## Maximum zone-centre phonon frequency without LO shift, elastic constant C33 and Poisson's ratio in crystals of space group R-3m

For 14 crystals of space group R-3m, the maximum zone-centre phonon frequency without LO shift, elastic constant C33 and Poisson's ratio given below were calculated with LDA, using CP2K.

| crystal | max. phonon at Γ, no LO shift (cm⁻¹) | C33 (GPa) | Poisson's ratio |
|---|---|---|---|
| SnSb2Te2Se2 | 166 | 76.60 | 0.33 |
| La2GeBr2 | 186 | 32.66 | 0.27 |
| ZnGeSe2 | 188 | 115.72 | 0.30 |
| In2SbP | 188 | 104.43 | 0.33 |
| In2Se3 | 197 | 44.86 | 0.28 |
| Ge2SeS | 203 | 120.31 | 0.20 |
| Y2Se3 | 229 | 42.30 | 0.28 |
| Sc2Te2Se | 250 | 54.44 | 0.22 |
| Sb2S3 | 290 | 55.93 | 0.23 |
| TiSn3S8 | 342 | 100.75 | 0.24 |
| ScAlN2 | 698 | 535.93 | 0.22 |
| ZnSiN2 | 740 | 531.20 | 0.29 |
| C | 1624 | 37.28 | 0.20 |
| GaIn3H12 | 1675 | 67.56 | 0.18 |

The elastic constant C33 does not vary in any consistent way with the Poisson's ratio among these crystals. ScAlN2 has the highest elastic constant C33 in the table, 535.93 GPa. The lowest value, 32.66 GPa, belongs to La2GeBr2.